This table gives calculated values of the effective electron mass, formation energy and lattice parameter a for 19 crystals of space group R3. The calculations used r2SCAN+rVV10 and were carried out in the unnamed code. The mean atomic mass given in the table is not a result of the calculations. It follows directly from the chemical formula.

| crystal | electron mass (mₑ) | formation energy (eV/atom) | a (Å) | mean atomic mass (u) |
|---|---|---|---|---|
| AlGaBi2O6 | 0.45 | -2.03 | 5.433 | 61.07 |
| AlGa5N6 | 0.21 | -0.87 | 5.478 | 38.30 |
| ScIn3O6 | 0.29 | -2.38 | 5.449 | 48.54 |
| AlGaIn2O6 | 0.26 | -2.29 | 5.188 | 42.23 |
| TiGaCl6 | 2.85 | -1.67 | 6.137 | 41.29 |
| AlGa2InO6 | 0.27 | -2.35 | 5.053 | 37.72 |
| LaAl2GaO6 | 0.40 | -3.05 | 5.167 | 35.86 |
| Zn2GeSnO6 | 0.24 | -1.80 | 5.137 | 41.81 |
| Zn2SiSnO6 | 0.28 | -2.08 | 5.051 | 37.35 |
| NaTaNbCuO6 | 0.96 | -2.51 | 5.314 | 45.64 |
| AlGa5As6 | 0.09 | -0.46 | 6.896 | 68.76 |
| TiZn2PbO6 | 0.44 | -1.97 | 5.250 | 48.18 |
| Cr2SiGeSe6 | 0.52 | -0.62 | 6.285 | 67.85 |
| LaGaB2O6 | 0.65 | -2.81 | 4.951 | 32.62 |
| Sc2GaInO6 | 0.48 | -2.93 | 5.289 | 37.04 |
| ZnCdSn2O6 | 0.21 | -1.70 | 5.404 | 51.12 |
| LaGaIn2O6 | 0.27 | -2.39 | 5.501 | 53.43 |
| NaLiTaNbO6 | 1.24 | -2.86 | 5.317 | 39.98 |
| ScAl2BiO6 | 0.60 | -2.93 | 5.215 | 40.39 |

Of all the entries, AlGa5As6 shows the largest lattice parameter a (6.896 Å), while LaGaB2O6 shows the smallest lattice parameter a (4.951 Å). Crystals with a larger lattice parameter a generally have a higher mean atomic mass as well, although the relation is not strict. One deviation concerns AlGa5N6 and TiZn2PbO6. The lattice parameter a is larger for AlGa5N6, at 5.478 Å against 5.250 Å, but the mean atomic mass of AlGa5N6, 38.30 u, is lower than that of TiZn2PbO6, 48.18 u. In the comparison of TiGaCl6 with ZnCdSn2O6, the expected relation is again not observed: TiGaCl6 shows the larger lattice parameter a (6.137 Å versus 5.404 Å), and yet its mean atomic mass of 41.29 u is lower than the value of 51.12 u for ZnCdSn2O6. For AlGa5N6 the lattice parameter a is 5.478 Å and for LaGaIn2O6 it is 5.501 Å, almost the same value, while the mean atomic mass amounts to 38.30 u for the former and 53.43 u for the latter. On average, the lattice parameter a is 5.248 Å for the 15 crystals that contain oxygen and 6.199 Å for the others.